We report calculated bulk modulus, Young's modulus and Poisson's ratio for 16 crystals that contain indium. Calculations used MACE-MPA-0 in MACE 0.3.16.

```
crystal,bulk modulus (GPa),Young's modulus (GPa),Poisson's ratio
InNiSb (half-Heusler),72.33,74,0.3288
Sc3AlIn3N7 (Cm),180.68,268,0.2525
ZrInNi2 (P6_3/mmc),135.67,153,0.3115
Ga3In2As5 (Imm2),55.87,66,0.3034
La2LuInO6 (R3),120.64,117,0.3385
Sc2AlIn3N6 (P1),123.15,133,0.3202
AlInAg2O4 (P-31m),131.99,140,0.3230
ScAl3In2N6 (P3m1),157.65,164,0.3264
In3Ru2Pb (Pmna),87.26,106,0.2974
Al2In2SbAs2P (P1),60.54,69,0.3090
GaIn4Sb4N (Cm),47.28,50,0.3245
In2Cu2O5 (P6_3/mmc),125.03,71,0.4047
Ga2In2SbAsP2 (Pmm2),58.27,69,0.3036
InCoNi2Sb (P3m1),117.98,134,0.3100
In2PCl (Pmn2_1),40.50,49,0.2977
ScIn3Cu4O8 (P2/m),112.05,89,0.3682
```

The bulk modulus ranges from 40.50 GPa for In2PCl to 180.68 GPa for Sc3AlIn3N7. A higher Young's modulus is mostly accompanied by a higher bulk modulus. Compared with In2Cu2O5, In3Ru2Pb has a higher Young's modulus (106 GPa against 71 GPa), while its bulk modulus is lower (87.26 GPa against 125.03 GPa). The 3 crystals that contain phosphorus have a mean bulk modulus of 53.10 GPa, against 112.89 GPa for the remainder.